# Computed maximum zone-centre phonon frequency without LO shift, mean nearest-neighbour distance, minimum optical phonon frequency and density of selected crystals of space group R-3m

This table covers 7 crystals of space group R-3m. For each of them it gives the maximum zone-centre phonon frequency without LO shift, mean nearest-neighbour distance, minimum optical phonon frequency and density. The values come from LDA calculations run in CP2K 2026.2.

```
crystal	max. phonon at Γ, no LO shift (cm⁻¹)	mean nearest-neighbour distance (Å)	min. optical phonon at Γ (cm⁻¹)	density (g/cm³)
ScGaN2	653.18	2.1485	136.2	5.884
MnPbI4	179.70	3.0139	17.6	6.135
InTlS2	275.14	2.7481	48.9	6.957
GaInSb2	121.44	2.8784	67.4	7.161
In4C3	555.75	2.2090	62.7	7.168
ScTlO2	517.92	2.2870	31.4	8.403
AgBiSe2	160.43	2.8214	74.0	8.458
```

The mean nearest-neighbour distance and the maximum zone-centre phonon frequency without LO shift tend to move in opposite directions. This holds for most entries. MnPbI4 does not fit this pattern when set beside GaInSb2. Its mean nearest-neighbour distance is larger, 3.0139 Å against 2.8784 Å. Its maximum zone-centre phonon frequency without LO shift is higher, 179.70 cm⁻¹ against 121.44 cm⁻¹. Sorted by mean nearest-neighbour distance, the table starts with ScGaN2 at 2.1485 Å. It ends with MnPbI4 at 3.0139 Å.